Films with (110) faces: electron affinity, ionisation energy and minimum direct gap

The table lists electron affinity, ionisation energy and minimum direct gap for 6 films with (110) faces. All values were calculated with PBE+D2 in Quantum ESPRESSO. The crystal structures come from an earlier relaxation with PBE.

```
crystal,crystal structure,film,electron affinity (eV),ionisation energy (eV),minimum direct gap (eV)
In3As2P(110),–,"13 Å, P at the surface",4.5,4.98,0.5
InAs(110),–,"13 Å, As at the surface",4.4,4.86,0.5
InSb(110),–,"9 Å, Sb at the surface",3.9,4.56,0.7
Si2N2O(110),Cmc2_1,4.7 Å,3.4,6.77,3.5
In3SbAs2(110),–,"13 Å, Sb at the surface",4.3,4.52,0.3
In2SbAs(110),–,"9 Å, As at the surface",4.2,4.72,0.6
```

- The minimum direct gap of Si2N2O(110) is 3.5 eV, the largest here. The minimum direct gap of In3SbAs2(110) is 0.3 eV, the smallest here.
- Electron affinity and minimum direct gap tend to move in opposite directions. Where the electron affinity is larger, the minimum direct gap is mostly smaller.
- In3As2P(110) goes against this: its electron affinity is larger than that of In3SbAs2(110) (4.5 eV against 4.3 eV), yet its minimum direct gap is larger (0.5 eV against 0.3 eV).